A look at crystals that contain carbon through their density, volume per atom and basal-plane lattice thermal conductivity at 300 K

The table below lists the density, volume per atom and basal-plane lattice thermal conductivity at 300 K of 13 crystals that contain carbon, all calculated with PET-OMAD-S in UPET.

```
crystal,density (g/cm³),volume per atom (Å³),basal-plane lattice thermal conductivity at 300 K (W/(m K))
Cs2PtC2 (P-3m1),5.7,28.0,1
Rb2PtC2 (P-3m1),5.1,25.6,1
K2PdC2 (P-3m1),3.0,23.4,2
K2PtC2 (P-3m1),4.2,23.3,2
CaCdC2O6 (R-3),3.8,11.8,3
ZnCO3 (R-3c),4.5,9.3,5
SrCN2 (R-3m),3.1,16.8,9
MgCO3 (R-3c),3.0,9.3,17
Al4C3 (R-3m),3.0,11.5,24
ZrGeC2 (P3m1),5.5,14.1,47
Si9C (I-4),2.5,17.5,59
TiSi2C3 (I-4m2),3.5,11.2,140
SiC (wurtzite),3.2,10.4,507
```

There is a general tendency in the table for a larger volume per atom to go along with a lower basal-plane lattice thermal conductivity at 300 K. Compare Si9C and ZnCO3: the volume per atom is larger for Si9C (17.5 Å³, against 9.3 Å³), while the basal-plane lattice thermal conductivity at 300 K is higher (59 W/(m K), against 5 W/(m K)). TiSi2C3 and MgCO3 also go against the trend. Although TiSi2C3 has the larger volume per atom of the two (11.2 Å³ versus 9.3 Å³), the basal-plane lattice thermal conductivity at 300 K of TiSi2C3 is higher: 140 W/(m K), compared with 17 W/(m K) for MgCO3.